The table below gives the distance to the site's neighbours, maximum atomic spin moment and substitution energy of 9 iron-doped crystals, all calculated with rev-vdW-DF2 in VASP.

| crystal | crystal structure | defect | mean distance to neighbours (Å) | max. spin moment of an atom (μB) | substitution energy (eV) |
|---|---|---|---|---|---|
| VMoS4 | P-6m2 | Fe-doped, cell of 24 atoms | 2.29 | 0.0 | 1.051 |
| TiMoS4 | P-6m2 | Fe-doped, cell of 24 atoms | 2.32 | 0.9 | 2.707 |
| HfSnSe2S2 | P3m1 | Fe-doped, cell of 24 atoms | 2.45 | 1.6 | 0.490 |
| ZrWSeS3 | P3m1 | Fe-doped, cell of 24 atoms | 2.40 | 1.6 | 2.430 |
| WMoSeS3 | Cm | Fe-doped, cell of 24 atoms | 2.36 | 1.7 | 2.710 |
| HfSnS4 | P-3m1 | Fe-doped, cell of 24 atoms | 2.38 | 1.8 | 5.017 |
| Mo2TeSe3 | P3m1 | Fe-doped, cell of 24 atoms | 2.55 | 1.8 | 1.760 |
| WMoSe4 | P-6m2 | Fe-doped, cell of 24 atoms | 2.47 | 1.9 | 2.249 |
| MoTe2 | P6_3/mmc | Fe-doped, −2% biaxial strain in the (0001) plane, cell of 24 atoms | 2.65 | 1.9 | 1.503 |

The distance to the site's neighbours is largest for Fe-doped MoTe2 and smallest for Fe-doped VMoS4, the two values being 2.65 Å and 2.29 Å. There is a general tendency for the maximum atomic spin moment to be larger in crystals with a larger distance to the site's neighbours. The tendency does not hold for Fe-doped HfSnSe2S2 and Fe-doped HfSnS4. With a distance to the site's neighbours of 2.45 Å, Fe-doped HfSnSe2S2 exceeds Fe-doped HfSnS4 (2.38 Å), while its maximum atomic spin moment of 1.6 μB is smaller than the 1.8 μB of Fe-doped HfSnS4. Splitting the table gives a mean distance to the site's neighbours of 2.37 Å for the 6 crystals that contain sulfur and of 2.56 Å for all others.

The defects are neutral, and their energies are for atoms exchanged with the pure elements.